Computed values of minimum direct gap, ionisation energy and mean nearest-neighbour distance in films that contain magnesium

SIESTA was used with AM05 to calculate minimum direct gap, ionisation energy and mean nearest-neighbour distance. The calculations cover 6 films that contain magnesium. The table below gives the results.

| crystal | crystal structure | film | minimum direct gap (eV) | ionisation energy (eV) | mean nearest-neighbour distance (Å) |
|---|---|---|---|---|---|
| MgF2(110) | rutile | 13.1 Å | 5.799 | 8.57 | 1.983 |
| MgS(001) | rock salt | 12.9 Å | 3.048 | 5.30 | 2.568 |
| SrMgTeSe(11-20) | R3m | 4.3 Å | 2.422 | 4.58 | 2.716 |
| MgZnSe2(10-10) | P6_3mc | 7.2 Å | 2.057 | 5.99 | 2.464 |
| MgTe(10-10) | NiAs type | 7.3 Å | 1.960 | 5.59 | 2.934 |
| MgCd2HgSe4(010) | Cm | 10.7 Å | 1.440 | 5.76 | 2.609 |

- In this table, a higher ionisation energy tends to go with a smaller mean nearest-neighbour distance. The tendency has exceptions.
- The tendency does not hold for every pair. For MgTe(10-10), the ionisation energy is higher than for MgS(001) (5.59 eV and 5.30 eV), but the mean nearest-neighbour distance is larger (2.934 Å and 2.568 Å).
- The highest ionisation energy in the table is that of MgF2(110), 8.57 eV. The lowest is that of SrMgTeSe(11-20), 4.58 eV.